### Crystals that contain oxygen: minimum direct gaps

For 11 crystals that contain oxygen, we calculated the minimum direct gaps with r2SCAN as implemented in VASP. The mean atomic mass in the table is not a result of the calculations. It follows directly from the chemical formula.

\begin{tabular}{lrrr}
\hline
crystal & structure & minimum direct gap (eV) & mean atomic mass (u) \\
\hline
SiO2 & P2\_1 & 6.3 & 20.0 \\
SiP12O20 & I23 & 3.9 & 21.8 \\
Sc4ZnCdO8 & F-43m & 3.6 & 34.7 \\
V2Zn3O8 & Cmce & 3.1 & 32.8 \\
TaNbAg2O6 & R3 & 2.3 & 58.6 \\
TaAgO3 & R-3c & 2.3 & 67.4 \\
NaLaGe2O6 & I-42m & 1.9 & 40.3 \\
ZnCdO2 & I4\_1/amd & 1.7 & 52.4 \\
Cd2SO & P4/mmm & 1.5 & 68.2 \\
NaCu7O4 & C2/m & 1.1 & 44.3 \\
AuO & P2\_1/c & 0.6 & 106.5 \\
\hline
\end{tabular}

- Crystals with a larger minimum direct gap tend to have a lower mean atomic mass.
- TaAgO3 and NaCu7O4 run against this tendency. TaAgO3 has the larger minimum direct gap of the two (2.3 eV against 1.1 eV), yet its mean atomic mass is higher (67.4 u against 44.3 u).
- Of all crystals listed, SiO2 has the largest minimum direct gap (6.3 eV), while AuO has the smallest minimum direct gap (0.6 eV).